## Comparing films with (11-20) faces by band gap, electron affinity and surface energy

This page gives calculated band gap, electron affinity and surface energy for 7 films with (11-20) faces. The calculations were done in GPAW at the r2SCAN level.

| crystal | crystal structure | film | band gap (eV) | electron affinity (eV) | surface energy (J/m²) |
|---|---|---|---|---|---|
| CsAsF6(11-20) | R-3 | 7.4 Å | 6.66 | 3.0 | 0.092 |
| Cd2PCl(11-20) | P3m1 | 4.3 Å | 2.23 | 3.6 | 0.207 |
| RbBrO3(11-20) | R3m | 9.2 Å | 4.69 | 2.2 | 0.221 |
| ZnHgSe2(11-20) | R3m | 8.3 Å | 1.45 | 4.4 | 0.228 |
| In3AsP2(11-20) | P3m1 | 4.2 Å | 2.01 | 3.5 | 0.538 |
| InAs(11-20) | wurtzite | 6.4 Å | 1.33 | 4.1 | 0.551 |
| In3AsPN(11-20) | P3m1 | 6.0 Å | 0.70 | 4.5 | 0.579 |

- In terms of surface energy, CsAsF6(11-20) sits at the low end with 0.092 J/m² and In3AsPN(11-20) at the high end with 0.579 J/m².
- There is a rough trend that the surface energy is lower where the band gap is larger.
- The trend breaks for RbBrO3(11-20) and Cd2PCl(11-20). RbBrO3(11-20) has a band gap of 4.69 eV and Cd2PCl(11-20) one of 2.23 eV, yet the surface energy is 0.221 J/m² for RbBrO3(11-20) and 0.207 J/m² for Cd2PCl(11-20), so higher for RbBrO3(11-20).
- Averaged over the 3 crystals that contain indium, the surface energy is 0.556 J/m². For the rest it is 0.187 J/m².